# Calculated work function and density of states near the Fermi level of films with (110) faces

The table below contains 20 films with (110) faces, together with their work function and density of states near the Fermi level as calculated in VASP 6.6.1 with PBE.

| crystal | crystal structure | film | work function (eV) | DOS within 0.2 eV of the Fermi level (states/eV per atom) |
|---|---|---|---|---|
| LaNiSi(110) | I4_1md | 5.9 Å | 3.301 | 0.8 |
| AlGa2Co3(110) | – | 12 Å, Al at the surface | 4.864 | 0.6 |
| Al6In4Co5Ni5(110) | – | 10 Å, In at the surface | 4.087 | 0.5 |
| Fe2Ni(110) | I4/mmm | 3.5 Å | 4.450 | 1.1 |
| AlGeAsSe(110) | P4/mmm | 11.0 Å | 4.256 | 0.2 |
| ZrHf2Si6(110) | – | 11 Å, Zr at the surface | 3.090 | 0.4 |
| YMg(110) | CsCl type | 13.4 Å | 3.575 | 1.3 |
| WSiGe(110) | – | 9 Å, Ge at the surface | 4.370 | 0.6 |
| ScAg2(110) | I4/mmm | 7.6 Å | 3.976 | 0.8 |
| TiGa2Co3(110) | – | 12 Å, Ti at the surface | 4.621 | 0.8 |
| HfTaC2(110) | P4/mmm | 6.8 Å | 3.334 | 0.3 |
| Fe3Si(110) | Fm-3m | 7.9 Å | 4.732 | 0.9 |
| CoNi3B2(110) | Fmm2 | 7.3 Å | 4.805 | 0.9 |
| LuAuSn(110) | – | 7 Å, Au at the surface | 4.198 | 1.0 |
| Ga2B5N7(110) | – | 9 Å, Ga at the surface | 3.109 | 0.2 |
| CoRuSi2(110) | P4/mmm | 6.2 Å | 4.858 | 0.4 |
| Ti2AlHg(110) | – | 8 Å, Hg at the surface | 4.148 | 1.2 |
| Ta2VC3(110) | I4/mmm | 4.4 Å | 3.470 | 0.5 |
| Nb3V2(110) | – | 12 Å, V at the surface | 3.832 | 1.4 |
| ZrHfC2(110) | P4/mmm | 9.4 Å | 3.992 | 0.2 |

The 3 crystals that contain hafnium have a mean density of states near the Fermi level of 0.3 states/eV per atom, while the others have a mean of 0.8 states/eV per atom. In this set of crystals, the work function does not follow the density of states near the Fermi level in any recognizable way.